The table lists the volume per atom, orbital moment of the most magnetic element and net spin moment per atom of 6 crystals that contain manganese. I calculated all values with WC in GPAW 26.7.0.

| crystal | structure | volume per atom (Å³) | orbital moment of the most magnetic element (μB) | net moment per atom (μB) |
|---|---|---|---|---|
| MnAlCo2 | Heusler | 11.3 | 0.025 | 1.00 |
| Mn2AlCo4Ge | P4/mmm | 11.3 | 0.026 | 1.13 |
| MnCo2Ge | Heusler | 11.4 | 0.028 | 1.25 |
| Mn3Ge | Cu3Au type | 11.8 | 0.023 | 1.25 |
| RbMnSb | P4/nmm | 30.4 | 0.056 | 1.37 |
| RbMnBi | P4/nmm | 32.8 | 0.080 | 1.48 |

The mean volume per atom is 11.3 Å³ for the 3 crystals that contain cobalt and 25.0 Å³ for all other crystals in the table. The net spin moment per atom and the volume per atom tend to move together in this set: crystals with a larger net spin moment per atom usually have a larger volume per atom.